**Crystals of space group P3m1: calculated estimated Vickers hardness and lattice parameter a**

For 12 crystals of space group P3m1 I computed the estimated Vickers hardness and lattice parameter a with PBEsol. The calculations were carried out in CP2K 2026.2, and the table summarizes the results.

| crystal | estimated Vickers hardness (GPa) | a (Å) |
|---|---|---|
| In3SbAs2 | 3.4 | 4.445 |
| Al3SbAs2 | 5.2 | 4.167 |
| AlIn2AsP2 | 4.9 | 4.128 |
| GaIn2AsP2 | 4.9 | 4.123 |
| SiGe2 | 7.8 | 3.996 |
| Si5Sn | 6.9 | 3.991 |
| SiGe | 7.6 | 3.954 |
| Si5Ge | 9.0 | 3.889 |
| Si5C | 8.9 | 3.583 |
| Al2InN3 | 12.5 | 3.246 |
| Al2GaN3 | 16.9 | 3.138 |
| SiC2 | 31.2 | 2.928 |

On the whole, the lattice parameter a falls as the estimated Vickers hardness rises: where the estimated Vickers hardness is higher, the lattice parameter a is mostly smaller. An exception is Al3SbAs2: its estimated Vickers hardness of 5.2 GPa is higher than that of GaIn2AsP2 (4.9 GPa), but its lattice parameter a is larger, 4.167 Å compared with 4.123 Å. The calculated estimated Vickers hardness is lowest for In3SbAs2, with 3.4 GPa, and highest for SiC2, with 31.2 GPa. I find a mean estimated Vickers hardness of 4.6 GPa for the 4 crystals that contain arsenic, and of 12.6 GPa for the rest.